# Crystals of two elements, with calculated shear modulus and maximum atomic spin moment

This table holds calculated shear modulus and maximum atomic spin moment for 9 crystals of two elements. The method was optB88-vdW, and the program VASP. The column for mean atomic mass is obtained from the formula of each crystal and not from the calculations.

| crystal | structure | shear modulus (GPa) | max. spin moment of an atom (μB) | mean atomic mass (u) |
|---|---|---|---|---|
| TiCu3 | Cu3Au type | 24.55 | 0.744 | 59.63 |
| AlCo3 | Cu3Au type | 41.70 | 1.282 | 50.95 |
| Fe3As | Cu3Au type | 41.92 | 2.465 | 60.61 |
| Fe3As | Pm-3n | 64.69 | 2.314 | 60.61 |
| FeRh | CsCl type | 72.88 | 3.104 | 79.38 |
| MnRh | CsCl type | 80.33 | 3.411 | 78.92 |
| FeCo3 | Cu3Au type | 86.85 | 2.529 | 58.16 |
| Co3W | Cu3Au type | 150.62 | 0.285 | 90.16 |
| FeIr3 | Cu3Au type | 154.79 | 2.713 | 158.13 |

The data show that a higher shear modulus is usually found alongside a higher mean atomic mass. Fe3As (Cu3Au type) and FeCo3 do not follow the tendency. The mean atomic mass is 60.61 u for Fe3As (Cu3Au type) and 58.16 u for FeCo3, so higher for Fe3As (Cu3Au type), while the shear modulus of Fe3As (Cu3Au type) (41.92 GPa) is lower than that of FeCo3 (86.85 GPa).